Band gaps of crystals that contain yttrium

Calculated with r2SCAN in Quantum ESPRESSO 7.5: band gaps for 12 crystals that contain yttrium. Geometries come from an earlier relaxation with PBE. The mean atomic mass column comes from the formula, not from the calculations.

```
crystal	structure	mean atomic mass (u)	band gap (eV)
YVCoAg	Amm2	77	0.0
YAlRu3Si	P6_3/mmc	75	0.0
Y3Al3NiPd2	P-6	69	0.0
YAlOs3Si	P6_3/mmc	119	0.0
YN	NiAs type	51	0.7
YN	P6_3/mmc	51	1.1
KYTi2O6	P4/mmm	32	2.1
Y2TaNbO8	P1	48	3.2
Y2SO2	P-3m1	48	3.5
LaYAl2O6	P-3m1	38	3.9
YAlO3	R32	33	4.7
YF3	Pnma	36	8.4
```

On the whole, mean atomic mass runs against band gap: the larger the band gap, the lower the mean atomic mass, with exceptions. One exception: the band gap of LaYAl2O6 is larger than that of KYTi2O6, 3.9 eV against 2.1 eV, yet its mean atomic mass, 38 u, is higher than 32 u.